### Survey of volume per atom and maximum zone-centre phonon frequency without LO shift in crystals of space group I-4m2

For this screening we calculated the volume per atom and maximum zone-centre phonon frequency without LO shift of 17 crystals of space group I-4m2 using SevenNet-l3i5 as implemented in SevenNet 0.13.0, and the results are collected in the table.

| crystal | volume per atom (Å³) | max. phonon at Γ, no LO shift (cm⁻¹) |
|---|---|---|
| B7SbN6 | 7.32 | 1115.66 |
| Ti2Al3N3O4 | 11.09 | 941.89 |
| WMoC | 12.65 | 665.22 |
| ZrTiO4 | 13.31 | 637.23 |
| HfTaNiSi2 | 15.84 | 504.31 |
| Al3Ga2In2P7 | 22.37 | 412.26 |
| Al2GaAs3 | 23.74 | 365.00 |
| Si2Ge3Pb | 25.31 | 347.68 |
| Al5Sb3As2 | 27.82 | 330.95 |
| GdFeCoGe2 | 16.22 | 294.07 |
| GaGeSbS4 | 21.98 | 289.89 |
| Al2GaSb3 | 30.07 | 285.17 |
| ScGeSbS4 | 22.15 | 269.60 |
| YGa3Pt | 18.66 | 263.28 |
| Sc2GeTe2Se2 | 26.66 | 228.54 |
| Sc2GeTe4 | 29.40 | 183.31 |
| GeSb2Se4 | 26.73 | 143.78 |

At the top of the range, the volume per atom of Al2GaSb3 is largest, at 30.07 Å³. At the bottom sits B7SbN6, with 7.32 Å³. There is a general tendency for a higher maximum zone-centre phonon frequency without LO shift to come with a smaller volume per atom, with some exceptions.

An exception to this trend shows up with Si2Ge3Pb and YGa3Pt. Although Si2Ge3Pb has the higher maximum zone-centre phonon frequency without LO shift of the two (347.68 cm⁻¹ against 263.28 cm⁻¹), its volume per atom is larger, at 25.31 Å³ against 18.66 Å³. The same happens with Al3Ga2In2P7 and GdFeCoGe2. Although Al3Ga2In2P7 has the higher maximum zone-centre phonon frequency without LO shift of the two (412.26 cm⁻¹ versus 294.07 cm⁻¹), its volume per atom is larger, with 22.37 Å³ for Al3Ga2In2P7 against 16.22 Å³ for GdFeCoGe2.

Not every crystal here is known to be makeable. Calculations of this kind can't settle that, and some exist only on paper.